For 8 sheets that contain chlorine, the table gives the density of states near the Fermi level and net spin moment per atom as calculated with PBE+D3(BJ) in GPAW 26.7.0.

```
crystal            form  DOS within 0.2 eV of the Fermi level (states/eV per atom)  net moment per atom (μB)
VBrClO         2 layers                                                       0.36                      0.25
Ni2PBr2Cl  single layer                                                       0.37                      0.18
Ca2FeClO3  single layer                                                       0.37                      0.60
Fe2AsCl        3 layers                                                       0.46                      1.18
ZrVAs2Cl2      2 layers                                                       0.54                      0.16
TiCl3          2 layers                                                       0.67                      0.25
VClO           2 layers                                                       0.75                      0.67
VCl3           2 layers                                                       0.96                      0.50
```

The table places VCl3 at one end of the density of states near the Fermi level range, with 0.96 states/eV per atom, and VBrClO at the other, with 0.36 states/eV per atom. Sorting by density of states near the Fermi level does not bring the net spin moment per atom values into any clear order. The 4 crystals that contain vanadium have a mean density of states near the Fermi level of 0.65 states/eV per atom, the others one of 0.47 states/eV per atom.